This table covers 10 sheets that contain selenium. Its columns give the effective electron mass and band gap. The numbers come from GLLB-SC calculations run in GPAW. The crystal structures were relaxed before these calculations. This was done with another method, PBE.

```
crystal     electron mass (mₑ)  band gap (eV)
Cu2WSe2S2                 1.14          2.200
Mo4Te4SeS3                0.66          1.555
Mo2Te2SeS                 0.64          1.670
Mo4Te4Se3S                0.62          1.808
YInSe2Cl2                 0.61          4.186
ZrSeS                     0.43          1.461
ZrSe2                     0.41          1.324
SnSeS                     0.37          1.813
In6Se5S                   0.22          2.622
BiSb3Se6                  0.14          1.235
```

The band gap is largest for YInSe2Cl2. Its value is 4.186 eV. The band gap is smallest for BiSb3Se6. Its value is 1.235 eV. Does the band gap depend on the effective electron mass here? The table gives no clear sign of it.